Each row gives one of 7 sheets that contain sulfur, with the ionisation energy, band gap and electron affinity calculated with HSE06 in VASP. Before these calculations, the structures had been relaxed with PBE.

```
crystal        ionisation energy (eV)  band gap (eV)  electron affinity (eV)
In2S3                           7.511           1.89                   5.620
ZrHfSeS3                        6.699           1.66                   5.038
ZrHf2Se3S3                      6.346           1.49                   4.856
Hf4Se5S3                        6.243           1.43                   4.811
Sn2Se3S                         6.699           1.42                   5.275
BiSbSeS2                        6.180           1.17                   5.008
Hf2Sn2TeSe4S3                   6.391           0.65                   5.744
```

- The ionisation energy ranges from 6.180 eV for BiSbSeS2 to 7.511 eV for In2S3.
- The ionisation energy and the electron affinity mostly rise together across the table.
- Compared with Hf2Sn2TeSe4S3, ZrHfSeS3 has the higher ionisation energy (6.699 eV against 6.391 eV) and still the smaller electron affinity (5.038 eV against 5.744 eV).